Calculated density, bulk modulus, shear modulus and elastic constant C13 of crystals of four elements

Values of density, bulk modulus, shear modulus and elastic constant C13 are given for 6 crystals of four elements. All were calculated with BEEF-vdW in VASP 6.6.1.

```
crystal     structure  density (g/cm³)  bulk modulus (GPa)  shear modulus (GPa)  C13 (GPa)
BaYSe2F        P4/mmm              4.8               52.56                 30.2      14.86
AlGaIn2Sb4      P-4m2              5.0               38.90                 21.6      28.83
Mg2AlAgSe4      I-42m              3.9               46.27                 16.8      39.64
MgSnPbS3         P3m1              5.2               56.82                 29.6      40.31
CaBiAsO6         P312              5.6               90.64                 45.9      41.95
Al4Co2AgRu     I4/mmm              6.8              158.74                 85.9     125.47
```

The density is highest for Al4Co2AgRu (6.8 g/cm³) and lowest for Mg2AlAgSe4 (3.9 g/cm³). Crystals with a higher shear modulus tend to have a higher density. The tendency does not hold in every case. Compare BaYSe2F and AlGaIn2Sb4: the former has the higher shear modulus (30.2 GPa against 21.6 GPa), but its density is lower (4.8 g/cm³ against 5.0 g/cm³).